**Results for crystals that contain gallium: effective electron mass and band gap**

All values below come from PBE calculations in VASP and give the effective electron mass and band gap of 13 crystals that contain gallium.

\begin{tabular}{lrrr}
\hline
crystal & structure & electron mass (mₑ) & band gap (eV) \\
\hline
GaIn5P6 & Pm & 0.045 & 0.47 \\
Ga5In3P8 & P3m1 & 0.128 & 0.62 \\
Al2GaIn4P7 & R3m & 0.099 & 0.73 \\
Ga4InN5 & Imm2 & 0.102 & 0.84 \\
Sc5GaN6 & P-6m2 & 0.557 & 1.01 \\
Al2GaInCu4O8 & P2/m & 0.528 & 1.11 \\
GaAlP2 & Pmc2\_1 & 0.319 & 1.45 \\
AlGaSnO5 & P2/m & 0.284 & 2.05 \\
Sc4GaN5 & R3m & 0.304 & 2.35 \\
Al2GaPN2 & P2\_1 & 0.230 & 2.58 \\
ScAl5Ga2N8 & P-42m & 0.386 & 3.18 \\
Lu2AlGaO6 & Cm & 0.354 & 3.34 \\
Sc3GaO6 & R3 & 1.711 & 4.22 \\
\hline
\end{tabular}

At the top in band gap stands Sc3GaO6 with 4.22 eV, at the bottom GaIn5P6 with 0.47 eV. A larger effective electron mass mostly goes with a larger band gap. Exceptions exist, among them Sc5GaN6 and Al2GaPN2. The effective electron mass of Sc5GaN6 is larger (0.557 mₑ versus 0.230 mₑ), while its band gap is smaller (1.01 eV versus 2.58 eV). Al2GaInCu4O8 and Sc4GaN5 likewise go against the tendency. The effective electron mass of Al2GaInCu4O8 is larger (0.528 mₑ against 0.304 mₑ), while its band gap is smaller (1.11 eV against 2.35 eV for Sc4GaN5). The mean band gap is 0.75 eV for the 5 crystals that contain indium and 2.52 eV for all others.